**Overview of the band gaps of crystals of space group Cc**

I computed the band gaps of 13 crystals of space group Cc at the PBE+D3(BJ) level with CP2K, and the table below summarizes the values. The structures used here are those obtained from an earlier relaxation with PBEsol. The column with the mean atomic mass is determined by the formula of each crystal rather than by the calculations. The band gaps reported here were calculated with PBE+D3(BJ), which usually underestimates them compared with measurement.

```json
[
  {"crystal": "Si2GeN4", "mean atomic mass (u)": 26.40, "band gap (eV)": 3.48},
  {"crystal": "Ga3AlAs4", "mean atomic mass (u)": 66.98, "band gap (eV)": 0.67},
  {"crystal": "Si3GeC2", "mean atomic mass (u)": 30.15, "band gap (eV)": 0.18},
  {"crystal": "Si3Ge3N8", "mean atomic mass (u)": 29.59, "band gap (eV)": 3.50},
  {"crystal": "Ge2SiN4", "mean atomic mass (u)": 32.77, "band gap (eV)": 2.68},
  {"crystal": "GaAuO3", "mean atomic mass (u)": 62.94, "band gap (eV)": 1.28},
  {"crystal": "Cu2SnS3", "mean atomic mass (u)": 57.00, "band gap (eV)": 0.00},
  {"crystal": "Al2AsP", "mean atomic mass (u)": 39.96, "band gap (eV)": 1.47},
  {"crystal": "Si5GeN8", "mean atomic mass (u)": 23.22, "band gap (eV)": 4.26},
  {"crystal": "AlGa2N3", "mean atomic mass (u)": 34.74, "band gap (eV)": 2.50},
  {"crystal": "GaBTeO2", "mean atomic mass (u)": 48.03, "band gap (eV)": 1.04},
  {"crystal": "GaAl3As4", "mean atomic mass (u)": 56.29, "band gap (eV)": 1.36},
  {"crystal": "Al3InAs4", "mean atomic mass (u)": 61.93, "band gap (eV)": 1.28}
]
```

In this set, the band gap is largest for Si5GeN8 and smallest for Cu2SnS3. Crystals with a larger band gap tend to have a lower mean atomic mass, although the trend is not without exceptions. For GaAl3As4 and Si3GeC2, the trend is reversed: GaAl3As4 has the larger band gap of the two (1.36 eV and 0.18 eV), but the mean atomic mass of GaAl3As4 (56.29 u) is higher than that of Si3GeC2 (30.15 u).